The table holds 7 point defects in crystals that contain silicon. It lists their change in volume per atom and maximum gap near the Fermi level. Tblite 0.8.0 was used to compute these with GFN1-xTB.

```
crystal,crystal structure,defect,change in volume (%),max. gap near the Fermi level (eV)
Si5Ge6Sn,C2,"Sb-doped, cell of 48 atoms",-0.03,0.3
Si4SnC5,P3m1,8.33% Ga,1.25,2.1
SiGe,Imm2,10% As,-0.44,0.3
Si3Ge,R3m,"6.25% As, +4.5% biaxial strain in the (0001) plane",-0.34,0.3
SiC3,P3m1,"In-doped, cell of 36 atoms",2.19,1.2
Si5SnC6,P31m,"P-doped, cell of 36 atoms",3.43,2.5
SiC,P6_3mc,"6.25% B, +4.5% biaxial strain in the (0001) plane",0.81,1.9
```

The maximum gap near the Fermi level mostly grows with the change in volume per atom. A few crystals may break this pattern. An exception: In-doped SiC3 has a change in volume per atom of 2.19 %, above the 1.25 % of Si4SnC5 with 8.33% Ga. Its maximum gap near the Fermi level, 1.2 eV, is smaller than the 2.1 eV of Si4SnC5 with 8.33% Ga. The mean change in volume per atom is 1.92 % for the 4 crystals that contain carbon. It is -0.27 % for the others. The largest change in volume per atom belongs to P-doped Si5SnC6, with 3.43 %. The smallest belongs to SiGe with 10% As, with -0.44 %.